Listed below are 6 point defects in crystals that contain cobalt together with their maximum atomic spin moment and density of states near the Fermi level. Each value comes from a calculation with revPBE in SIESTA. Before these calculations, the structures were relaxed with PBE.

<table>
<tr><th>crystal</th><th>crystal structure</th><th>defect</th><th>max. spin moment of an atom (μB)</th><th>DOS within 0.4 eV of the Fermi level (states/eV per atom)</th></tr>
<tr><td>ScCoSn</td><td>Fmmm</td><td>12.5% Ni</td><td>0.172</td><td>0.957</td></tr>
<tr><td>Zr2VCoH6</td><td>Amm2</td><td>Hf-doped, cell of 30 atoms</td><td>1.069</td><td>0.414</td></tr>
<tr><td>La2FeCoSi2</td><td>P-4m2</td><td>Si-on-Fe antisite, cell of 24 atoms</td><td>0.124</td><td>0.671</td></tr>
<tr><td>Al4CoRhRu2</td><td>P4/mmm</td><td>12.5% Mo</td><td>1.278</td><td>0.485</td></tr>
<tr><td>MnCoNiSn</td><td>F-43m</td><td>Sn-on-Co antisite, cell of 32 atoms</td><td>3.621</td><td>0.671</td></tr>
<tr><td>Fe4Co</td><td>I4/m</td><td>O interstitial, cell of 26 atoms</td><td>2.651</td><td>0.662</td></tr>
</table>

At the upper end of the maximum atomic spin moment values is the Sn-on-Co antisite in MnCoNiSn, with 3.621 μB. At the lower end is the Si-on-Fe antisite in La2FeCoSi2, with 0.124 μB. Knowing the density of states near the Fermi level of a crystal in this table says little about its maximum atomic spin moment. The Si-on-Fe antisite in La2FeCoSi2 and the O interstitial in Fe4Co have nearly the same density of states near the Fermi level (0.671 states/eV per atom and 0.662 states/eV per atom), yet their values of maximum atomic spin moment differ clearly: 0.124 μB and 2.651 μB.